**Calculated formation energy, mean nearest-neighbour distance and bulk modulus of crystals that contain mercury**

Below are 14 crystals that contain mercury with their formation energy, mean nearest-neighbour distance and bulk modulus, as calculated in the unnamed plane-wave code with PBEsol.

```
crystal              formation energy (eV/atom)  mean nearest-neighbour distance (Å)  bulk modulus (GPa)
Zn2CdHgSeS3 (Pm)                        −0.5519                                2.401                63.5
Zn2CdHgSe2S2 (Pm)                       −0.5393                                2.417                61.4
ZnHgSe2 (Cm)                            −0.4141                                2.497                56.5
Cd5HgSe3S3 (P3m1)                       −0.5328                                2.568                56.1
Hg3As2 (Pn-3m)                           0.3051                                2.779                53.9
Cd4HgSe5 (Imm2)                         −0.4945                                2.636                51.9
Zn2Hg2Te3S (Pmm2)                       −0.2917                                2.555                49.7
ZnHg3Te3S (Pmm2)                        −0.2113                                2.594                47.6
Cd3Hg3Te3Se2S (Cm)                      −0.2895                                2.635                46.1
Cd4Hg2Te3Se3 (P3m1)                     −0.3601                                2.694                45.5
CdHgTeSe (R3m)                          −0.2956                                2.683                45.4
Hg2TeSe (P3m1)                          −0.1567                                2.699                45.4
Hg3Te2Se (I-4m2)                        −0.1586                                2.747                44.8
Mg3Hg3Te4Se2 (P3m1)                     −0.5686                                2.716                41.3
```

Of all crystals in the table, Zn2CdHgSeS3 has the highest bulk modulus (63.5 GPa) and Mg3Hg3Te4Se2 the lowest bulk modulus (41.3 GPa). There is a rough trend that the mean nearest-neighbour distance is smaller where the bulk modulus is higher. Hg3As2 and CdHgTeSe go the other way. Although the bulk modulus of Hg3As2 (53.9 GPa) is higher than that of CdHgTeSe (45.4 GPa), the mean nearest-neighbour distance of Hg3As2 (2.779 Å) is larger than that of CdHgTeSe (2.683 Å). Looking at the 8 crystals that contain tellurium, their bulk modulus averages 45.7 GPa. The other crystals average 57.2 GPa.